# Selected films that contain germanium and their calculated minimum direct gap, ionisation energy and electron affinity

Calculations with optB86b-vdW in VASP provided the minimum direct gap, ionisation energy and electron affinity of the 9 films that contain germanium collected in the following table. Structural relaxation preceded these calculations and was performed with PBE.

| crystal | crystal structure | film | minimum direct gap (eV) | ionisation energy (eV) | electron affinity (eV) |
|---|---|---|---|---|---|
| Si2GeC(11-20) | P3m1 | 3.5 Å | 0.15 | 4.646 | 4.50 |
| ZnGeAs2(110) | I-42d | 6.1 Å | 0.43 | 5.143 | 4.99 |
| ZnGeAsP(11-20) | R3m | 8.0 Å | 0.48 | 5.062 | 4.81 |
| SiGe(110) | zinc blende | 21.8 Å, H-capped | 0.86 | 4.582 | 3.76 |
| Si2Ge(100) | C2/m | 11.8 Å, H-capped | 1.00 | 4.715 | 3.72 |
| HfGeO4(100) | Cmmm | 13.1 Å | 1.04 | 8.079 | 7.04 |
| ZnGeP2(110) | I-42d | 9.7 Å | 1.08 | 5.478 | 4.73 |
| In2Ge2O7(110) | C2/m | 16.0 Å | 1.59 | 7.548 | 6.13 |
| GeO2(0001) | P3_221 | 5.8 Å | 1.86 | 8.293 | 6.45 |

The largest minimum direct gap in the table belongs to GeO2(0001), with 1.86 eV. The smallest minimum direct gap is that of Si2GeC(11-20), with 0.15 eV. As a rule, though with some deviations, the crystals whose minimum direct gap is larger are also those whose ionisation energy is higher. A counterexample is provided by SiGe(110) and ZnGeAs2(110). With a minimum direct gap of 0.86 eV, SiGe(110) exceeds the 0.43 eV of ZnGeAs2(110) in this respect, yet its ionisation energy is lower: 4.582 eV, as opposed to 5.143 eV for ZnGeAs2(110).